The table below lists the band gap, volume per atom and density of 9 crystals of space group Ia-3, calculated with PBE in GPAW 26.7.0. We did not compute the mean atomic mass. It was obtained from the chemical formula.

```
crystal  mean atomic mass (u)  band gap (eV)  volume per atom (Å³)  density (g/cm³)
Zn3As2                   69.2           0.00                 21.09              5.4
Cd3P2                    79.8           0.00                 24.20              5.5
Sn                      118.7           0.00                 33.01              6.0
Ge                       72.6           0.00                 22.01              5.5
Si                       28.1           0.00                 18.51              2.5
Zn3P2                    51.6           0.29                 18.78              4.6
In2O3                    55.5           0.98                 13.54              6.8
Mg3P2                    27.0           1.61                 21.92              2.0
C                        12.0           2.47                  5.61              3.6
```

Sn came out with the largest volume per atom, 33.01 Å³, while C had the smallest volume per atom, 5.61 Å³. On the whole, the mean atomic mass tended to be higher where the volume per atom was larger. An exception to this was found in Mg3P2 compared with In2O3: 21.92 Å³ against 13.54 Å³ for the volume per atom, which is larger for Mg3P2, but 27.0 u against 55.5 u for the mean atomic mass, which is lower for Mg3P2. Ge and Mg3P2 had nearly the same volume per atom (22.01 Å³ and 21.92 Å³) but clearly different mean atomic masses (72.6 u and 27.0 u).